# Computed minimum direct gaps, crystals that contain zinc

The table lists the minimum direct gaps of 10 crystals that contain zinc, calculated with PBE in Quantum ESPRESSO. The geometries come from a prior relaxation with PBEsol. Mean atomic masses are taken from the formulas, not from the calculations.

| crystal | structure | minimum direct gap (eV) | mean atomic mass (u) |
|---|---|---|---|
| MgZnHF3 | Cmcm | 5.411 | 24.6 |
| ZnSiO3 | Ibam | 3.678 | 28.3 |
| Li2ZnCdF6 | R3 | 3.978 | 30.6 |
| Zn3BeO4 | P3m1 | 1.420 | 33.6 |
| ZnF2 | rutile | 3.784 | 34.5 |
| ZnAlInO4 | R3m | 1.188 | 38.7 |
| ZnO | rock salt | 2.337 | 40.7 |
| ZnSnBi2O6 | R3 | 3.319 | 69.8 |
| ZnCd2Te2Se | P3m1 | 0.439 | 104.1 |
| ZnCd4Te3Se2 | Imm2 | 0.588 | 105.6 |

- Mean atomic mass and minimum direct gap mostly change in opposite directions, with higher mean atomic masses going along with smaller minimum direct gaps.
- ZnSnBi2O6 and Zn3BeO4 go against this. ZnSnBi2O6 has the higher mean atomic mass (69.8 u against 33.6 u), yet its minimum direct gap, 3.319 eV, is larger than that of Zn3BeO4, 1.420 eV.
- Crystals that contain fluorine, 3 in number, average 4.391 eV in minimum direct gap, compared with 1.853 eV for the rest.
- The largest minimum direct gap belongs to MgZnHF3 with 5.411 eV, the smallest minimum direct gap to ZnCd2Te2Se with 0.439 eV.